# Table of maximum gap near the Fermi level and defect formation energy for point defects in crystals that contain selenium

For each of 12 point defects in crystals that contain selenium, the table gives the maximum gap near the Fermi level and defect formation energy as calculated with LDA in CP2K.

```
crystal      crystal structure                                                                                     defect  max. gap near the Fermi level (eV)  defect formation energy (eV)
Al8Te4SeS3                   –                                   Se-on-Te antisite (site 1 of 2), sheet, cell of 32 atoms                                1.26                          -0.9
CdPb3Te2Se2               R-3m                                         Se-on-Pb antisite (next to 6 Se), cell of 32 atoms                                0.22                           2.0
BiSbSe3                      –                                                        Sb vacancy, sheet, cell of 34 atoms                                0.81                           2.5
InSe                  P6_3/mmc                                                        In-on-Se antisite, cell of 32 atoms                                0.28                           3.5
ZnCd5Te3Se3                 Cm                                                 Cd vacancy (site 1 of 5), cell of 35 atoms                                0.53                           2.5
GaInSe2                  P-6m2                                                               In vacancy, cell of 31 atoms                                0.27                           2.6
SiSe2                     Ibam                                                          Se interstitial, cell of 49 atoms                                1.37                           1.3
MoSeS                    P-6m2                                                         S-on-Se antisite, cell of 24 atoms                                0.65                          -0.7
Zn3SeS2                   P3m1                                                          Zn interstitial, cell of 37 atoms                                0.89                           3.0
Cd2TeSe                   C222                                          Te-on-Se antisite (site 2 of 2), cell of 24 atoms                                0.49                           0.4
Sn4Te2SeS                 P2/m  S-on-Te antisite (site 1 of 2), −1.5% biaxial strain in the (001) plane, cell of 32 atoms                                0.28                          -0.3
Se                      P3_121                                                           O interstitial, cell of 28 atoms                                0.27                           0.0
```

Across the table, the maximum gap near the Fermi level and the defect formation energy vary without a clear pattern between them. The maximum gap near the Fermi level is largest for the Se interstitial in SiSe2 (1.37 eV) and smallest for the Se-on-Pb antisite in CdPb3Te2Se2 (0.22 eV).

The defects are neutral, and their energies are for atoms exchanged with the pure elements.